The table below gives the densities of states near the Fermi level of 11 crystals of space group P2/m, calculated with SCAN in VASP. The crystal structures were relaxed beforehand with a different method, PBE. The mean atomic mass follows from the formula of each crystal and was not calculated.

```
crystal    DOS within 0.2 eV of the Fermi level (states/eV per atom)  mean atomic mass (u)
Hf2TiTaN4                                                      0.376                  80.2
AgW3                                                           0.674                 164.8
Hf4Si3Ge                                                       0.412                 108.9
Zr4Si3Ge                                                       0.377                  65.2
ZrW2Mo                                                         0.772                 138.7
Cu3AuSn4                                                       0.324                 107.8
ZrMo3N4                                                        0.447                  54.4
TiMo3N4                                                        0.441                  49.0
LiAu                                                           0.258                 102.0
Ti4Si3Ge                                                       0.490                  43.5
Hf2TiWN4                                                       0.316                  80.6
```

If we sort the table by density of states near the Fermi level, ZrW2Mo comes out on top with 0.772 states/eV per atom and LiAu at the bottom with 0.258 states/eV per atom. Sorting the table by mean atomic mass does not put the density of states near the Fermi level in any recognisable order.

Along Ti4Si3Ge 0.490 states/eV per atom, Zr4Si3Ge 0.377 states/eV per atom, Hf4Si3Ge 0.412 states/eV per atom, where one element moves down its group, the density of states near the Fermi level follows no single direction. Among the crystals that contain tungsten, of which there are 3, the density of states near the Fermi level averages 0.587 states/eV per atom. The rest of the table averages 0.391 states/eV per atom.